We ran PBE calculations in VASP 6.6.1 for 10 crystals that contain gallium, and the table gives their mean nearest-neighbour distance and formation energy. Unlike the other columns, the mean atomic mass comes from the formula and was not calculated.

```
crystal,structure,mean nearest-neighbour distance (Å),mean atomic mass (u),formation energy (eV/atom)
Ga2Ag,R-3m,2.842,82.44,0.0163
Ga3SbTe5Se,Cm,2.695,104.79,-0.1948
AlGa3Sb4,Cm,2.691,90.40,-0.1590
TiGaInAs3,P3m1,2.541,76.20,-0.2308
AlGa5Sb3P3,Cm,2.466,69.48,-0.2573
AlGa4P5,Cm,2.382,46.07,-0.4632
GaAlP2,Ima2,2.382,39.66,-0.5240
Ga2InAs2N,P3m1,2.288,69.69,0.0207
Sc3Ga2N5,R-3m,2.201,34.43,-1.1173
MgGa2O4,spinel,2.001,32.54,-2.1336
```

In most pairs, the crystal with the higher formation energy also has the higher mean atomic mass. Ga2InAs2N and Ga3SbTe5Se go against this. The formation energy is 0.0207 eV/atom for Ga2InAs2N and -0.1948 eV/atom for Ga3SbTe5Se, while the mean atomic mass is 69.69 u for Ga2InAs2N and 104.79 u for Ga3SbTe5Se, so Ga2InAs2N has the lower mean atomic mass despite its higher formation energy. No crystal here exceeds the formation energy of Ga2InAs2N, which is 0.0207 eV/atom, and none falls below that of MgGa2O4, which is -2.1336 eV/atom.